### Maximum atomic spin moment and formation energy of crystals of four elements

Values of maximum atomic spin moment and formation energy for 8 crystals of four elements. They were calculated in SIESTA with PBE. Mean atomic mass does not depend on the calculations. The formula fixes it.

| crystal | structure | mean atomic mass (u) | max. spin moment of an atom (μB) | formation energy (eV/atom) |
|---|---|---|---|---|
| Li3MnNi3O8 | R-3m | 25.32 | 2.7 | -1.49 |
| MgZn2CuO4 | P-42m | 35.33 | 0.6 | -1.42 |
| Y2TiMnO6 | P2_1/m | 37.66 | 4.2 | -3.07 |
| Sr2ZrRuO6 | P4/mcc | 46.35 | 1.3 | -2.62 |
| La2AlRuO6 | I4/m | 50.19 | 0.7 | -2.74 |
| BaNi2AsP | P4mm | 72.12 | 0.2 | -0.64 |
| Na2MnZnBi2 | P-4m2 | 97.38 | 4.2 | -0.14 |
| MnFe3CoPt3 | P-4m2 | 108.33 | 3.7 | -0.19 |

The mean maximum atomic spin moment is 3.7 μB over the 4 crystals that contain manganese. Over the others it is 0.7 μB. There is no clear link between maximum atomic spin moment and mean atomic mass here.